**Volume per atom, formation energy and minimum direct gap across crystals of space group R-3m**

Listed here are 8 crystals of space group R-3m, each with its volume per atom, formation energy and minimum direct gap as calculated in SIESTA at the WC level.

```
crystal   volume per atom (Å³)  formation energy (eV/atom)  minimum direct gap (eV)
Sr2BrN                   23.87                       −1.68                      2.0
Sc5Al2N7                 10.42                       −2.07                      1.2
LuSF                     18.00                       −3.03                      2.9
Na4LiF5                  11.76                       −2.82                      6.4
LaOF                     15.68                       −4.01                      4.3
Mg3ZnO4                   9.55                       −2.63                      3.3
SiGe                     21.71                        0.02                      0.4
ZrCdN2                   12.77                       −1.04                      2.2
```

- The formation energy ranges from −4.01 eV/atom for LaOF up to 0.02 eV/atom for SiGe.
- Crystals with a larger minimum direct gap mostly have a lower formation energy, although the trend is not strict.
- ZrCdN2 and Sc5Al2N7 break the pattern: ZrCdN2 has the larger minimum direct gap of the two (2.2 eV versus 1.2 eV), and still its formation energy (−1.04 eV/atom) is higher than that of Sc5Al2N7 (−2.07 eV/atom).
- Splitting the table helps here: the 3 crystals that contain fluorine reach a mean formation energy of −3.29 eV/atom, and the remaining ones −1.48 eV/atom.